For 7 crystals that contain aluminium, the linear thermal expansion coefficient at 300 K and shear modulus given here were calculated with r2SCAN, using VASP.

| crystal | structure | linear thermal expansion at 300 K (×10⁻⁶/K) | shear modulus (GPa) |
|---|---|---|---|
| Al2Cu | I4/mcm | 14 | 43.84 |
| Al3Pd5 | Cmmm | 12 | 69.47 |
| AlNi | Pmmn | 11 | 74.32 |
| ScAlO3 | R3c | 5 | 110.64 |
| NbAlO4 | P2/c | 4 | 96.30 |
| AlAs | zinc blende | 4 | 45.21 |
| Al6As5N | P31m | 4 | 50.51 |

Of all entries, the shear modulus is highest for ScAlO3 and lowest for Al2Cu, the values being 110.64 GPa and 43.84 GPa respectively. The values of the shear modulus and of the linear thermal expansion coefficient at 300 K appear largely unrelated in the present selection.